Films that contain selenium and their calculated ionisation energy, electron affinity and minimum direct gap

The table below contains 21 films that contain selenium, together with their ionisation energy, electron affinity and minimum direct gap as calculated in VASP 6.6.1 with PBEsol.

| crystal | crystal structure | film | ionisation energy (eV) | electron affinity (eV) | minimum direct gap (eV) |
|---|---|---|---|---|---|
| Li2Se(111) | antifluorite | 10.3 Å | 4.560 | 1.38 | 3.180 |
| Hg3SeS2(100) | I-4m2 | 8.4 Å | 5.413 | 4.79 | 0.623 |
| Zn3Cd2SeS4(11-20) | R3m | 5.9 Å | 5.872 | 3.91 | 1.958 |
| Ag4TeSe(010) | Pc | 4.3 Å | 5.049 | 3.66 | 1.453 |
| Cd2Pb3Te4Se(11-20) | R-3m | 4.4 Å | 4.984 | 3.87 | 1.109 |
| InTlSe2(101) | I4/mcm | 7.8 Å | 4.957 | 3.65 | 1.545 |
| BiSbSe3(010) | Cc | 7.5 Å | 5.130 | 4.13 | 1.175 |
| Hg5Te3Se2(11-20) | R3m | 9.0 Å | 5.044 | 4.46 | 0.582 |
| Ge4Te2SeS(010) | Cm | 8.0 Å | 4.705 | 4.12 | 0.711 |
| RuSe2(001) | Pa-3 | 11.9 Å | 5.021 | 4.56 | 0.460 |
| SnSe(110) | rock salt | 8.4 Å | 4.564 | 3.95 | 0.666 |
| Ge2TeSe(11-20) | R3m | 8.2 Å | 4.714 | 4.15 | 0.697 |
| MgZn2Se3(11-20) | P3m1 | 8.1 Å | 5.868 | 3.74 | 2.125 |
| HgSe(11-20) | wurtzite | 10.9 Å | 5.351 | 4.84 | 0.524 |
| Hg2SeS(110) | Pmc2_1 | 3.7 Å | 5.339 | 4.44 | 0.897 |
| MgHg2SeS2(11-20) | P3m1 | 4.2 Å | 5.966 | 3.69 | 2.279 |
| TaAlSeO3(001) | – | 10 Å, Se at the surface | 6.043 | 4.88 | 1.435 |
| InCuSe2(110) | I-42d | 6.1 Å | 5.169 | 4.54 | 0.953 |
| Bi2Se3(100) | Pnma | 17.5 Å | 5.292 | 4.34 | 0.997 |
| Sr5TeSe4(100) | I4/m | 19.9 Å | 4.429 | 2.63 | 1.922 |
| Zn3Te2Se(11-20) | P3m1 | 4.2 Å | 5.502 | 3.10 | 2.402 |

Among these crystals, the minimum direct gap of Li2Se(111) is the largest, at 3.180 eV. That of RuSe2(001) is the smallest, at 0.460 eV. Crystals with a larger electron affinity tend to have a smaller minimum direct gap.

The tendency does not hold for every pair. For TaAlSeO3(001), the electron affinity is larger than for SnSe(110) (4.88 eV and 3.95 eV), but the minimum direct gap is larger (1.435 eV and 0.666 eV). Although the electron affinity of Zn3Cd2SeS4(11-20) (3.91 eV) is close to that of SnSe(110) (3.95 eV), their minimum direct gap differs clearly: 1.958 eV against 0.666 eV.